### Calculated mean nearest-neighbour distance and shear modulus for a set of crystals of four elements

The table lists the mean nearest-neighbour distance and shear modulus of 11 crystals of four elements, calculated at the PET-MAD-S 1.6 level with UPET.

| crystal | mean nearest-neighbour distance (Å) | shear modulus (GPa) |
|---|---|---|
| LiTa2SbN4 (I-4m2) | 2.20 | 94.34 |
| La4HN3F2 (Pm) | 2.45 | 26.50 |
| Al12Sb3As8P (Cm) | 2.47 | 36.99 |
| ScAl2Ga3As6 (P31m) | 2.47 | 28.14 |
| In4SbAsP2 (P-42m) | 2.62 | 25.22 |
| GaCuTeS (Aem2) | 2.39 | 27.46 |
| HfTaMoC3 (C2/m) | 2.22 | 138.03 |
| CuAgHgI4 (P222) | 2.68 | 6.64 |
| LuCuPF (R3m) | 2.27 | 54.31 |
| La2AsClF2 (P4mm) | 2.70 | 30.54 |
| W2Mo2BP (P2_1) | 2.26 | 130.02 |

The shear modulus ranges from 6.64 GPa for CuAgHgI4 to 138.03 GPa for HfTaMoC3. With some exceptions, the crystals with a higher shear modulus show a smaller mean nearest-neighbour distance. One departure from the trend concerns La2AsClF2 and La4HN3F2: the shear modulus of La2AsClF2 is higher (30.54 GPa versus 26.50 GPa), yet its mean nearest-neighbour distance (2.70 Å) is larger than that of La4HN3F2 (2.45 Å). Likewise, Al12Sb3As8P does not follow the trend when compared with GaCuTeS: its shear modulus is higher (36.99 GPa against 27.46 GPa), whereas its mean nearest-neighbour distance, at 2.47 Å, is larger than the 2.39 Å of GaCuTeS.